Worked example: the density and volume per atom of crystals that contain aluminium

The following table gives calculated values for the density and volume per atom of 8 crystals that contain aluminium. The calculations were carried out in UPET 0.3.1 with PET-OMat-S. Unlike the other columns, the mean atomic mass does not come from the calculations but from the formula of each crystal.

| crystal | structure | mean atomic mass (u) | density (g/cm³) | volume per atom (Å³) |
|---|---|---|---|---|
| Al2AgAuS4 | P3m1 | 60.88 | 5.432 | 18.61 |
| AlGaO3 | R-3 | 28.94 | 5.106 | 9.41 |
| TiAl3 | P6_3/mmc | 32.20 | 3.354 | 15.94 |
| Al2Ga2SbAs2P | Fmm2 | 62.00 | 4.228 | 24.35 |
| AlGa3As2P2 | Pm | 55.99 | 4.183 | 22.23 |
| Al2InBi3 | P3m1 | 132.62 | 6.159 | 35.76 |
| Al3Cu | Cmmm | 36.12 | 4.006 | 14.97 |
| Al2GaBP4 | Pm | 32.30 | 2.923 | 18.35 |

In most cases, a crystal whose volume per atom is larger also has a mean atomic mass that is higher. The tendency does not hold for every pair. Compare TiAl3 and Al3Cu: TiAl3 has the larger volume per atom (15.94 Å³ against 14.97 Å³), while its mean atomic mass is lower (32.20 u against 36.12 u). Among these crystals, the volume per atom is largest for Al2InBi3 and smallest for AlGaO3, with values of 35.76 Å³ and 9.41 Å³ respectively.